## Calculated elastic constant C33, transverse speed of sound, formation energy and elastic constant C13 of crystals of space group I-4m2

For 17 crystals of space group I-4m2, the elastic constant C33, transverse speed of sound, formation energy and elastic constant C13 were calculated with PET-OMAD-S using UPET and are given below.

```
crystal      C33 (GPa)  transverse speed of sound (km/s)  formation energy (eV/atom)  C13 (GPa)
In2BBi2P          79.6                             1.652                      0.3227       45.8
Si4Ge5Sn         104.6                             2.903                      0.0391       50.6
AlIn6N7          178.9                             2.901                     -0.1900      118.4
In2CuAsTe2        66.4                             1.849                     -0.2079       42.1
AlIn2SbP2         84.0                             2.166                     -0.2151       48.9
Ga2In3P5         102.8                             2.751                     -0.2622       54.2
ZnCd2Te3          56.5                             1.696                     -0.3788       36.1
Al2InAsP2        101.2                             3.045                     -0.3930       55.9
AlGa4P5          119.1                             3.412                     -0.4345       59.4
Al3As2P          104.6                             3.369                     -0.4726       55.4
Al2GaP3          120.4                             3.835                     -0.5111       61.9
Mg2HgTe2Se        42.4                             1.438                     -0.6996       35.5
KLiZnTe2          35.9                             1.563                     -0.8307       11.6
Mg2Zn2CdSe5       70.2                             1.996                     -0.8560       45.9
Zn4BeS5          115.3                             3.112                     -0.8677       63.4
Mg5TeSe4          51.3                             1.932                     -1.1269       38.0
Sc2GeS4          158.1                             3.441                     -1.4203       17.8
```

Crystals with a higher elastic constant C13 tend to have a higher elastic constant C33 as well. The trend does not hold for AlIn2SbP2 and Sc2GeS4. Although the elastic constant C13 of AlIn2SbP2 is higher (48.9 GPa versus 17.8 GPa), its elastic constant C33, 84.0 GPa, is lower than that of Sc2GeS4, 158.1 GPa. AlIn6N7 has the highest elastic constant C13 in the table at 118.4 GPa, while KLiZnTe2 has the lowest at 11.6 GPa.

Not all of these crystals are known to be synthesisable, and calculations alone cannot settle the question. Some exist only on paper.